**Band gap on the k-point mesh and net spin moment per atom for crystals that contain oxygen**

The table lists band gap on the k-point mesh and net spin moment per atom for 8 crystals that contain oxygen, calculated with PBE+U in VASP 6.6.1. Zero stands for any gap under 0.1 eV.

```
crystal      structure  gap on the k-point mesh (eV)  net moment per atom (μB)
KFeAsO4     P2_12_12_1                          2.43                     0.000
Ca8VGe2O14          C2                          1.83                     0.040
Na2Li4V2O7          C2                          1.80                     0.000
Ti2Mn3CoO8  I2_12_12_1                          1.56                     0.143
Sr3MnRu2O9      P6_3mc                          0.64                     0.000
Co2Ru2O7         Fd-3m                          0.00                     0.287
V7PbO12           C2/m                          0.00                     0.150
BaCr2O5           C2/m                          0.00                     0.500
```

By and large, the crystals with the larger band gap on the k-point mesh are those with the smaller net spin moment per atom. Ca8VGe2O14 and Sr3MnRu2O9 break the pattern. The band gap on the k-point mesh of Ca8VGe2O14 is larger (1.83 eV against 0.64 eV), but its net spin moment per atom is larger (0.040 μB against 0.000 μB).